Point defects in crystals that contain oxygen: distance to the site's neighbours and maximum atomic spin moment

The distance to the site's neighbours and maximum atomic spin moment given here for 14 point defects in crystals that contain oxygen are calculated values (PBEsol, VASP 6.6.1).

| crystal | crystal structure | defect | mean distance to neighbours (Å) | max. spin moment of an atom (μB) |
|---|---|---|---|---|
| ScAl2InO6 | R3 | Pb-doped, cell of 40 atoms | 2.2639 | 0.25 |
| GaInO3 | R3c | 25% Cd | 2.2592 | 0.13 |
| VO2 | P4_2/mnm | 25% Bi | 2.2216 | 0.83 |
| ZrO2 | rutile | 25% F, +1% biaxial strain in the (001) plane | 2.2066 | 0.46 |
| ZnIn4CdO8 | F-43m | 6.25% N | 2.1608 | 0.41 |
| Li4ZrO4 | Cmcm | 6.25% N | 2.0771 | 0.52 |
| LiNO3 | R-3c | Co-doped, cell of 40 atoms | 2.0564 | 1.97 |
| La2Zr2O7 | Fd-3m | Ga-doped, cell of 44 atoms | 2.0203 | 0.14 |
| BaZrO3 | cubic perovskite | Fe-doped, cell of 40 atoms | 2.0078 | 3.29 |
| TiGeO4 | Cmmm | 6.25% N | 1.9643 | 0.56 |
| Sr2NiMoO6 | I4/m | 16.7% N | 1.8253 | 0.76 |
| WMoO6 | P4/n | 8.33% N | 1.7486 | 0.31 |
| SiO2 | C2/c | H-doped, cell of 24 atoms | 1.7199 | 0.20 |
| In2PO5 | P-1 | N-doped, cell of 32 atoms | 1.5855 | 0.19 |

Among the listed crystals, the maximum atomic spin moment is largest for Fe-doped BaZrO3 (3.29 μB) and smallest for GaInO3 with 25% Cd (0.13 μB). The data give no indication of a systematic dependence of the maximum atomic spin moment on the distance to the site's neighbours. With distance to the site's neighbours values of 2.0771 Å and 2.0564 Å, Li4ZrO4 with 6.25% N and Co-doped LiNO3 are nearly identical in this respect, yet their maximum atomic spin moment values, 0.52 μB and 1.97 μB, differ clearly.